# Crystals of three elements, bulk modulus and elastic constant C13

The table lists bulk modulus and elastic constant C13 for 10 crystals of three elements, calculated with PET-OMat-S in UPET. Unlike the other values, the mean atomic mass is not computed. It is derived from the formula.

```
crystal   structure  mean atomic mass (u)  bulk modulus (GPa)  C13 (GPa)
Al4Ni3Pt         R3                  59.9              160.33      111.0
Ga4InN5        R-3m                  46.4              188.76       68.8
Ga4SbAs3     P6_3mc                  78.2               51.31       18.9
Y2In3N5      I4/mmm                  59.2              150.01      107.6
TiTaAl10       P312                  41.6               98.05       61.7
ScTlSe2        R-3m                 101.8               42.74       27.8
TaMo5N6       P-6m2                  62.1              347.67      252.1
TlMo6Te8        R-3                 120.1               38.82       14.4
ZrW3N4         P3m1                  87.3              240.80      220.2
Mn3RuS8         R-3                  43.5              213.93      143.0
```

Bulk modulus ranges from 38.82 GPa for TlMo6Te8 to 347.67 GPa for TaMo5N6. As a tendency, elastic constant C13 is higher in crystals whose bulk modulus is higher. One exception: Ga4InN5, with bulk modulus 188.76 GPa, has an elastic constant C13 of 68.8 GPa, while Al4Ni3Pt, with bulk modulus 160.33 GPa, has 111.0 GPa. So Ga4InN5 has the higher bulk modulus but its elastic constant C13 is lower. Crystals that contain nitrogen (4 of them) average 231.81 GPa in bulk modulus. The remaining crystals average 100.86 GPa.